Table of transverse speed of sound and volume per atom: crystals of space group Fm-3m

Listed here are the transverse speed of sound and volume per atom of 14 crystals of space group Fm-3m, as obtained from PBE calculations run in GPAW.

```
crystal    transverse speed of sound (km/s)  volume per atom (Å³)
BaSrPb6                                 1.5                33.037
K2WCl6                                  1.4                27.302
Na6CdCl8                                2.2                24.507
Ca6SiCO2                                4.4                19.997
Ba2LaNbO6                               2.6                16.726
NbW3                                    2.7                16.480
Ba2NbBiO6                               2.8                16.274
BaCaSn2O6                               3.8                13.961
Ba2TiTaO6                               3.7                13.632
SrCaSn2O6                               3.9                13.569
Cu6AuPt                                 2.2                13.323
Sr2HfTiO6                               4.0                13.259
Sr2TiSnO6                               4.1                13.015
CaV2O6                                  5.3                11.683
```

No crystal in the table exceeds the transverse speed of sound of CaV2O6, which is 5.3 km/s, and none falls below that of K2WCl6, which is 1.4 km/s. On the whole, a higher transverse speed of sound goes together with a smaller volume per atom in this table. One exception is Ca6SiCO2. Its transverse speed of sound is higher than that of Cu6AuPt (4.4 km/s against 2.2 km/s), and still its volume per atom, at 19.997 Å³, is larger than that of Cu6AuPt, at 13.323 Å³. Averaged over the 9 crystals that contain oxygen, the transverse speed of sound is 3.8 km/s. The remaining crystals give a mean of 2.0 km/s. Keep in mind that such calculations cannot tell us whether every one of these crystals can actually be made. Some are known only on paper.